## Degree of spin polarisation near the Fermi level, density and density of states near the Fermi level for a set of crystals that contain iron

We report the degree of spin polarisation near the Fermi level, density and density of states near the Fermi level of 13 crystals that contain iron, calculated at the PBEsol level with VASP 6.6.1.

\begin{tabular}{lrrr}
\hline
crystal & degree of spin polarisation (\%) & density (g/cm³) & DOS within 0.2 eV of the Fermi level (states/eV per atom) \\
\hline
Sc2MnFeSi2 (P-4m2) & 33.3 & 4.676 & 0.916 \\
InFeO3 (R-3c) & 48.4 & 7.131 & 0.599 \\
MnFe2CoB4 (Pm) & 63.6 & 7.172 & 0.577 \\
Fe2Ni (cubic Laves) & 32.0 & 8.492 & 0.867 \\
V2Ga2Fe3Co (R3m) & 67.3 & 8.601 & 0.692 \\
Cr3Fe3Sn2 (Amm2) & 11.1 & 8.636 & 0.847 \\
Fe5Ni (Cmmm) & 13.8 & 8.637 & 1.045 \\
FeNiAs (P-62m) & 60.9 & 8.800 & 0.817 \\
Fe5CoNiPt (P4/mmm) & 40.5 & 10.597 & 1.011 \\
FeCo3Cu3W (P-4m2) & 39.1 & 11.114 & 0.957 \\
Fe2Ni2Pd3Pt (Amm2) & 60.6 & 11.865 & 0.830 \\
Fe2Ni2Pd3Pt (Pmm2) & 57.8 & 11.886 & 0.857 \\
HfFeIr6 (Fm-3m) & 30.3 & 20.122 & 1.056 \\
\hline
\end{tabular}

As a general tendency, the density of states near the Fermi level is lower in crystals whose degree of spin polarisation near the Fermi level is higher. Compare Fe5CoNiPt and Cr3Fe3Sn2: the degree of spin polarisation near the Fermi level is higher for Fe5CoNiPt (40.5 % against 11.1 %), while the density of states near the Fermi level of Fe5CoNiPt is higher (1.011 states/eV per atom against 0.847 states/eV per atom). In this set, the degree of spin polarisation near the Fermi level spans 11.1 % (Cr3Fe3Sn2) to 67.3 % (V2Ga2Fe3Co).